PET-OMat-S calculations in UPET 0.3.1 supply the shear modulus, mean nearest-neighbour distance and bulk modulus for the 10 crystals of space group C2/m that contain germanium of this table. No calculation is needed for the mean atomic mass, which the formula fixes.

\begin{tabular}{lrrrr}
\hline
crystal & mean atomic mass (u) & shear modulus (GPa) & mean nearest-neighbour distance (Å) & bulk modulus (GPa) \\
\hline
W3Si4Ge2 & 89.90 & 142.98 & 2.6237 & 194.9 \\
ZrSiGe4N8 & 37.28 & 136.39 & 1.9370 & 194.6 \\
Pt6Si3Ge & 132.74 & 65.10 & 2.4989 & 190.4 \\
SiGe2Sn3N8 & 45.82 & 117.25 & 2.0016 & 189.8 \\
SiGe4PbN8 & 45.56 & 131.24 & 1.9557 & 181.3 \\
MnCr3Co4Ge4 & 61.43 & 68.71 & 2.4074 & 167.9 \\
Co5Si3Ge2 & 52.42 & 24.38 & 2.3624 & 157.9 \\
Ti2SiGe & 49.11 & 43.73 & 2.6204 & 121.2 \\
Al8Ge3C3 & 33.56 & 31.27 & 2.1183 & 87.0 \\
Ge5TeSe4 & 80.66 & 31.41 & 2.8004 & 47.6 \\
\hline
\end{tabular}

The highest bulk modulus is found for W3Si4Ge2 and the lowest for Ge5TeSe4, with 194.9 GPa and 47.6 GPa. A higher bulk modulus mostly goes with a higher shear modulus. Pt6Si3Ge has a higher bulk modulus than SiGe4PbN8 (190.4 GPa against 181.3 GPa). Its shear modulus, at 65.10 GPa, is nevertheless lower than the 131.24 GPa of SiGe4PbN8. The bulk modulus hardly separates Pt6Si3Ge from SiGe2Sn3N8 (190.4 GPa against 189.8 GPa), while the shear modulus does (65.10 GPa against 117.25 GPa). A mean bulk modulus of 175.7 GPa holds for the 7 crystals that contain silicon, and one of 100.8 GPa for the others.